For 21 crystals of space group Pm that contain nitrogen, the mean nearest-neighbour distance and density were computed with PET-MAD-S 1.6 in UPET, and the results appear in the table. The mean atomic mass in the table was not a result of the calculations. It followed directly from the chemical formula.

```
crystal         mean nearest-neighbour distance (Å)  density (g/cm³)  mean atomic mass (u)
La2Y2N3F3                                    2.3400            5.454                  55.5
ZrHf6TiC2N6                                  2.2438           11.694                  82.4
Sc2AlGaIn2N6                                 2.1576            6.367                  41.7
Al2Ga4In2As5N3                               2.1442            5.391                  61.2
Al4Ga2In2As5N3                               2.1350            4.970                  55.9
Sc2GaN3                                      2.0179            4.165                  33.6
Ta8CN7                                       2.0087           12.333                  97.4
ScAlIn2N4                                    2.0081            5.348                  44.7
YAl2Ga4InN8                                  1.9435            5.432                  40.5
ScAl2InN4                                    1.9428            4.430                  33.7
MgPdPt2N3F3                                  1.9263            7.868                  62.0
ZnAl2SnN4                                    1.9208            5.127                  36.8
ScAl4Ga3N8                                   1.9109            4.373                  29.6
GaAlN2                                       1.9068            4.752                  31.2
Al5InN6                                      1.9041            4.112                  27.8
ScIn2BN4                                     1.8537            5.565                  42.7
HfSiGe3SnN8                                  1.8468            5.829                  46.8
SiGe3Sn2N8                                   1.8327            5.292                  42.5
SiGeSnN4                                     1.8158            5.058                  39.4
AlIn2BN4                                     1.7967            5.904                  40.4
HfSi2N4                                      1.7849            5.741                  41.5
```

Where the mean atomic mass was higher, the density was usually higher too. The tendency did not hold for Al4Ga2In2As5N3 and AlIn2BN4. Although Al4Ga2In2As5N3 had the higher mean atomic mass, 55.9 u against 40.4 u, its density was lower (4.970 g/cm³ against 5.904 g/cm³).

Al4Ga2In2As5N3 was less dense than AlIn2BN4 even though its atoms were heavier. The reason was space: each atom took up 18.66 Å³, against 11.37 Å³ in AlIn2BN4. Since density is the mean atomic mass divided by the volume per atom, the extra room more than offset the extra mass. A similar departure appeared when Al2Ga4In2As5N3 was set beside Sc2AlGaIn2N6. Although the mean atomic mass of Al2Ga4In2As5N3 was higher, at 61.2 u to 41.7 u, its density was lower, at 5.391 g/cm³ against 6.367 g/cm³. At first sight Al2Ga4In2As5N3 might have been expected to be the denser material, since its atoms were heavier. Each of them, however, occupied 18.85 Å³ against 10.87 Å³ in Sc2AlGaIn2N6. With density equal to mean atomic mass over volume per atom, that tipped the balance toward Sc2AlGaIn2N6. For the 3 crystals that contain hafnium, the average density was 7.755 g/cm³. The remaining crystals averaged 5.663 g/cm³.